### Energy above the bulk and mean nearest-neighbour distance for a set of single layers that contain iodine: calculated values

This section reports calculated energy above the bulk and mean nearest-neighbour distance for 13 single layers that contain iodine. All values were obtained with MACE-MPA-0+D3(BJ) as implemented in MACE 0.3.16.

```
crystal    energy above the bulk (J/m²)  mean nearest-neighbour distance (Å)
BiI3                               0.20                               3.1008
HgI2                               0.21                               2.8465
PbI2                               0.19                               3.2582
Sb2SeSI2                           0.49                               2.7546
SI2O6                              0.33                               1.7245
CrI3                               0.27                               2.7146
NiICl                              0.29                               2.5370
ZrTiI2N2                           0.30                               2.3438
SbAsI3Cl3                          0.15                               2.5724
CdPbI4                             0.20                               3.0747
Bi2I3Br3                           0.16                               2.9649
Li4I2O                             0.50                               2.2224
CdGeI4                             0.20                               3.0021
```

The largest mean nearest-neighbour distance in the table belongs to PbI2 (3.2582 Å), the smallest to SI2O6 (1.7245 Å). There is a general tendency for the mean nearest-neighbour distance to be smaller in crystals with a higher energy above the bulk. Not every pair follows the trend, however. BiI3 has a higher energy above the bulk than SbAsI3Cl3, with 0.20 J/m² compared with 0.15 J/m², but its mean nearest-neighbour distance of 3.1008 Å is larger than the 2.5724 Å of SbAsI3Cl3.